### Calculated mean nearest-neighbour distance and band gap of crystals of space group R3m that contain phosphorus

We ran LDA calculations in SIESTA 5.4.2 for 11 crystals of space group R3m that contain phosphorus. The table shows the resulting mean nearest-neighbour distance and band gap. Unlike the other columns, the mean atomic mass follows directly from the formula.

```
crystal      mean atomic mass (u)  mean nearest-neighbour distance (Å)  band gap (eV)
AgBiPI                     118.68                                2.777           0.00
NiAgPCl                     58.25                                2.304           0.00
In5AsP4                     77.29                                2.540           0.39
AlInP2                      50.94                                2.401           1.25
SnPbP2                      96.96                                2.554           0.26
Ga5AsP4                     54.74                                2.353           1.30
AlGaIn2AsP3                 61.77                                2.429           0.43
AlB4PN4                     15.72                                1.618           0.00
MgCrPCl                     35.68                                2.479           0.00
Al5AsP4                     33.37                                2.364           1.16
SnPbAsP                    107.95                                2.626           0.00
```

We see no clear link between the band gap and the mean nearest-neighbour distance here. Going down the group, the band gap goes up and down: Al5AsP4 1.16 eV, Ga5AsP4 1.30 eV, In5AsP4 0.39 eV.